Data: mean nearest-neighbour distance, maximum zone-centre phonon frequency without LO shift, minimum optical phonon frequency and formation energy of 9 crystals that contain zirconium, each value calculated in the unnamed code with PBEsol.

| crystal | structure | mean nearest-neighbour distance (Å) | max. phonon at Γ, no LO shift (cm⁻¹) | min. optical phonon at Γ (cm⁻¹) | formation energy (eV/atom) |
|---|---|---|---|---|---|
| Ca2ZrHfO6 | P4/mmm | 2.2084 | 826.6 | −174 | −3.218 |
| ZrNbO4 | C2/m | 2.0084 | 761.3 | 87 | −3.000 |
| KScZr2O6 | P4/mmm | 2.1766 | 830.1 | −279 | −2.922 |
| ZrNbSn2O6 | R3m | 2.0793 | 729.4 | 51 | −2.219 |
| MgZr2BrN3 | P4/mmm | 2.2415 | 664.8 | 42 | −1.438 |
| Zr3HfS8 | Pmmm | 2.6685 | 336.9 | −329 | −1.343 |
| ZrTi3Si4 | Pmmm | 2.6683 | 387.7 | 73 | −0.609 |
| Zr2Rh | I4/mcm | 2.7765 | 206.8 | 90 | −0.566 |
| ZrWGe2 | P-6m2 | 2.5626 | 271.1 | 132 | −0.023 |

- Highest value of mean nearest-neighbour distance: Zr2Rh, 2.7765 Å. Lowest value: ZrNbO4, 2.0084 Å.
- Crystals with a higher maximum zone-centre phonon frequency without LO shift mostly have a smaller mean nearest-neighbour distance.
- Compare Ca2ZrHfO6 with ZrNbSn2O6: the maximum zone-centre phonon frequency without LO shift is 826.6 cm⁻¹ and 729.4 cm⁻¹, so Ca2ZrHfO6 has the higher maximum zone-centre phonon frequency without LO shift. The mean nearest-neighbour distance of Ca2ZrHfO6 (2.2084 Å) is nevertheless larger than that of ZrNbSn2O6 (2.0793 Å).

Negative values in the phonon table are to be read as imaginary frequencies. They indicate that this form of the structure is not stable. These results do not establish that each crystal can be made. Some of the structures exist only on paper.